Below are density, lattice parameter c and mean nearest-neighbour distance for 6 crystals of space group I4/m that contain nickel. Every value comes from PBEsol calculations done in GPAW 26.7.0.

```
crystal    density (g/cm³)  c (Å)  mean nearest-neighbour distance (Å)
Ni4Re                12.59  3.525                                 2.49
Ni4W                 12.31  3.514                                 2.51
Ni4Mo                 9.77  3.515                                 2.50
NbNi4                 9.36  3.543                                 2.49
AlNi4                 8.02  3.552                                 2.44
CoNi4Si10             4.93  5.401                                 2.31
```

There is a general tendency for a larger lattice parameter c to come with a smaller mean nearest-neighbour distance. At the top of the range sits CoNi4Si10, with a lattice parameter c of 5.401 Å. Ni4W is at the bottom with 3.514 Å.